The table below lists the formation energy and band gap of 17 crystals of four elements, as calculated with r2SCAN in VASP.

```
crystal,structure,formation energy (eV/atom),band gap (eV)
Sr2HfTiO6,Pmm2,-3.594,2.686
CsLuSeS,P2/m,-2.010,2.211
TiTaVGe3,Imm2,-0.136,0.000
Al2In2BN5,I-4m2,-0.645,1.423
Sr2ZrFeO6,Fm-3m,-2.898,0.000
TiNbAl2Ru4,R-3m,-0.807,0.000
NaMgPO3,Cmcm,-1.772,0.000
Si2Ge2SnC,I-4m2,0.430,0.000
BaHf2PbO6,Pmm2,-3.285,4.062
MgZnCd4S6,P3m1,-0.952,1.884
InCuSeS,I2_12_12_1,-0.600,0.216
GaB5Sb3As3,Cm,0.219,0.000
BaSrAs2O6,Cm,-2.163,1.618
CoNi2RhRu,Cm,0.094,0.000
In4BiSbP2,R3m,-0.184,0.000
Lu2AlGaB8,Amm2,-0.421,0.000
W2SiGeTe8,Pmmm,0.302,0.000
```

Among all entries, Si2Ge2SnC shows the highest formation energy and Sr2HfTiO6 the lowest formation energy, with values of 0.430 eV/atom and -3.594 eV/atom respectively. For most pairs of crystals in the table, the one whose band gap is larger has the lower formation energy. A counterexample appears with Al2In2BN5 and Sr2ZrFeO6: with 1.423 eV against 0.000 eV, Al2In2BN5 has the larger band gap, and still its formation energy is higher, at -0.645 eV/atom compared with -2.898 eV/atom. The tendency is broken by InCuSeS and NaMgPO3 as well, since InCuSeS has the larger band gap (0.216 eV against 0.000 eV) while its formation energy, -0.600 eV/atom, is higher than the -1.772 eV/atom of NaMgPO3. A mean formation energy of -2.742 eV/atom is found for the 5 crystals that contain oxygen, and one of -0.392 eV/atom for the remaining crystals. Calculations of this kind do not show whether all of these crystals can be made, and some of them exist only on paper.